# Overview of Fermi velocity and density of states near the Fermi level in crystals that contain selenium

The values below are Fermi velocity and density of states near the Fermi level of 6 crystals that contain selenium, computed with optB86b-vdW as implemented in VASP. The crystal structures were relaxed beforehand with a different method, PBE+D3(BJ). The mean atomic mass is not a calculated result but follows from the formula.

| crystal | mean Fermi velocity (×10⁵ m/s) | mean atomic mass (u) | DOS within 0.2 eV of the Fermi level (states/eV per atom) |
|---|---|---|---|
| NbSeS (R3m) | 2.467 | 68.0 | 0.860 |
| TiSe2 (CdI2 type) | 4.171 | 68.6 | 0.316 |
| NiSe (P4/nmm) | 3.180 | 68.8 | 1.051 |
| NbSe2 (R3m) | 2.639 | 83.6 | 0.867 |
| RhSe2 (CdI2 type) | 5.335 | 87.0 | 0.602 |
| ZrTeSe (P3m1) | 4.236 | 99.3 | 0.260 |

In this table, mean atomic mass and Fermi velocity tend to rise together. The tendency does not hold for NbSe2 and TiSe2. With 83.6 u against 68.6 u, NbSe2 leads in mean atomic mass, while its Fermi velocity of 2.639 ×10⁵ m/s is lower than the 4.171 ×10⁵ m/s of TiSe2. The Fermi velocity of NbSeS is 2.467 ×10⁵ m/s and that of TiSe2 is 4.171 ×10⁵ m/s, although their mean atomic mass is nearly the same: 68.0 u against 68.6 u. Of all entries, RhSe2 has the highest Fermi velocity, 5.335 ×10⁵ m/s, and NbSeS the lowest, 2.467 ×10⁵ m/s.